## Results for point defects in crystals that contain iridium: change in volume per atom and distance to the site's neighbours

For 19 point defects in crystals that contain iridium, the change in volume per atom and distance to the site's neighbours were calculated with SevenNet-l3i5, using SevenNet. The results are given in the table below.

```
crystal	crystal structure	defect	change in volume (%)	mean distance to neighbours (Å)
IrO2	rutile	25% Sb	3.849	2.043
Ir3RuO8	Cmmm	6.25% F	0.532	2.097
Ba2IrO4	I4/mmm	F-doped, cell of 35 atoms	0.666	2.331
CoIr	P4/nmm	25% Mn	-3.549	2.564
AlIr	CsCl type	Ni-doped, cell of 32 atoms	-0.517	2.576
Co7Ir3	P3m1	4.76% Ni	0.213	2.602
Al6Ni2IrRu3	P4mm	Cu-doped, cell of 24 atoms	0.697	2.608
Al5Co2Ni2Ir	R3m	5% Sn	1.829	2.621
VIr3	Cu3Au type	Co-doped, cell of 32 atoms	-0.748	2.676
Ti3IrSi4	Pm	6.25% Ga	0.598	2.677
AlCuIr	Pmmm	Ni-doped, cell of 24 atoms	-0.717	2.684
YAlIr	Imma	25% Zn	-0.050	2.710
PtIr6	Immm	14.3% Co	-0.612	2.717
Co3IrSi3Ge	R3	Au-doped, cell of 32 atoms	2.228	2.719
IrSn2	fluorite	25% Sb	1.095	2.759
Ir	fcc	3.7% Ag	0.292	2.774
Al3Ir	P6_3/mmc	5.56% Pt	0.241	2.783
PtIrSi2	Pmn2_1	Bi-doped, cell of 32 atoms	3.085	2.846
Ir5Sn7	I4mm	14.3% Sb	0.245	3.024
```

Of all crystals listed, Ir5Sn7 with 14.3% Sb has the largest distance to the site's neighbours (3.024 Å), while IrO2 with 25% Sb has the smallest (2.043 Å). Within this table, the distance to the site's neighbours and the change in volume per atom appear to be unrelated. Although the distance to the site's neighbours of CoIr with 25% Mn (2.564 Å) is close to that of Co7Ir3 with 4.76% Ni (2.602 Å), their change in volume per atom differs clearly: -3.549 % against 0.213 %.